Data set: transverse speed of sound and Young's modulus of crystals that contain hafnium

This table lists the transverse speed of sound and Young's modulus of 11 crystals that contain hafnium. We calculate all values with MACE-MPA-0+D3(BJ) in MACE.

| crystal | structure | transverse speed of sound (km/s) | Young's modulus (GPa) |
|---|---|---|---|
| HfSi2GeO8 | P2/m | 4.9 | 390 |
| HfGe2SnO8 | Cmm2 | 3.8 | 262 |
| KLaHfSnO6 | P4mm | 3.6 | 229 |
| KScHf2O6 | Amm2 | 3.3 | 177 |
| RbScHf2O6 | Amm2 | 3.2 | 181 |
| HfGeO4 | P2_12_12 | 3.1 | 207 |
| Sc2HfSiO7 | Cm | 3.0 | 115 |
| ZrHfTi2S8 | Pm | 2.8 | 93 |
| Zr2HfSnO8 | C222 | 2.3 | 90 |
| Hf2AsClO2 | P2_1 | 2.3 | 121 |
| Mg4HfTiSe8 | P222_1 | 1.8 | 44 |

The table's highest transverse speed of sound belongs to HfSi2GeO8 (4.9 km/s), its lowest to Mg4HfTiSe8 (1.8 km/s). A higher Young's modulus generally goes with a higher transverse speed of sound in this table.

HfGeO4 and KScHf2O6 run against this tendency: HfGeO4 has the higher Young's modulus (207 GPa against 177 GPa), yet its transverse speed of sound is lower (3.1 km/s against 3.3 km/s). The mean transverse speed of sound is 3.9 km/s among the 3 crystals that contain germanium and 2.8 km/s among the others.